# Transverse speed of sound, mean nearest-neighbour distance and maximum zone-centre phonon frequency without LO shift of crystals that contain cobalt

The values in the following table are the transverse speed of sound, mean nearest-neighbour distance and maximum zone-centre phonon frequency without LO shift of 9 crystals that contain cobalt. I obtained them from MACE-MPA-0 calculations carried out in MACE. Of the quantities listed, only the mean atomic mass is not a calculated value, because it is given by the formula.

```
crystal            mean atomic mass (u)  transverse speed of sound (km/s)  mean nearest-neighbour distance (Å)  max. phonon at Γ, no LO shift (cm⁻¹)
HfTaCo4Ge4 (Cmmm)                    89                               2.3                               2.4109                                   341
CoPt2Rh (C2/m)                      138                               2.5                               2.6969                                   201
FeCo5Pt6 (Cmmm)                     127                               2.6                               2.6670                                   229
CoCu (Amm2)                          61                               2.6                               2.4953                                   240
Co3PtSi4 (Amm2)                      61                               2.8                               2.3385                                   368
CoPtIr2Si4 (Pm)                      94                               2.8                               2.3766                                   425
MnFe3Co2 (Cmmm)                      57                               3.2                               2.4609                                   262
CoRuSiGe (Pmn2_1)                    65                               3.3                               2.3789                                   405
FeCoNi2B4 (Pm)                       34                               3.9                               1.9514                                   719
```

Where one crystal has a higher transverse speed of sound than another, its maximum zone-centre phonon frequency without LO shift is usually higher too. The maximum zone-centre phonon frequency without LO shift of FeCo5Pt6 is lower than that of HfTaCo4Ge4 (229 cm⁻¹ against 341 cm⁻¹), even though FeCo5Pt6 has the higher transverse speed of sound (2.6 km/s against 2.3 km/s). Among the crystals that contain iron, 3 in all, the transverse speed of sound averages 3.2 km/s. The remaining crystals average 2.7 km/s. The highest transverse speed of sound in the table belongs to FeCoNi2B4 (3.9 km/s), the lowest to HfTaCo4Ge4 (2.3 km/s).